The table lists the change in volume per atom and substitution energy of 15 zinc-doped crystals. All values were calculated with PBE in Quantum ESPRESSO.

```
crystal      crystal structure                      defect  change in volume (%)  substitution energy (eV)
Al3InN4                   P3m1  Zn-doped, cell of 32 atoms                  −2.1                      0.28
GaInP2                    P3m1  Zn-doped, cell of 36 atoms                  −1.7                      0.31
InAs               zinc blende  Zn-doped, cell of 32 atoms                  −1.7                      0.47
In                         bcc  Zn-doped, cell of 32 atoms                  −1.3                      0.17
AlGaPN                     R3m  Zn-doped, cell of 28 atoms                  −0.8                      1.52
Pd                         fcc  Zn-doped, cell of 27 atoms                  −0.3                     −1.53
GaPt6Bi                 P4/mmm  Zn-doped, cell of 32 atoms                  −0.3                      0.12
AlCuTe2                  I-42d  Zn-doped, cell of 32 atoms                  −0.2                      0.38
GaIn3N4                  P-43m  Zn-doped, cell of 32 atoms                   0.3                      2.08
W2MoSi6                   Immm  Zn-doped, cell of 27 atoms                   0.6                      1.15
LaGaO3                    R-3c  Zn-doped, cell of 30 atoms                   0.7                      2.77
Li2TaNbO6                   R3  Zn-doped, cell of 40 atoms                   0.8                      3.10
Ba3Al3SiGe2                R32  Zn-doped, cell of 36 atoms                   0.9                      0.41
V6Ni16Si7                Fm-3m  Zn-doped, cell of 29 atoms                   0.9                      2.17
NaLiAl2O4                   Pc  Zn-doped, cell of 32 atoms                   2.3                      3.54
```

Where the change in volume per atom is larger, the substitution energy is usually higher too. Zn-doped Pd and Zn-doped GaInP2 form an exception. Zn-doped Pd has the larger change in volume per atom of the two, with −0.3 % against −1.7 %. Its substitution energy, however, is lower, with −1.53 eV against 0.31 eV. The defects are neutral. Their energies are for atoms exchanged with the pure elements.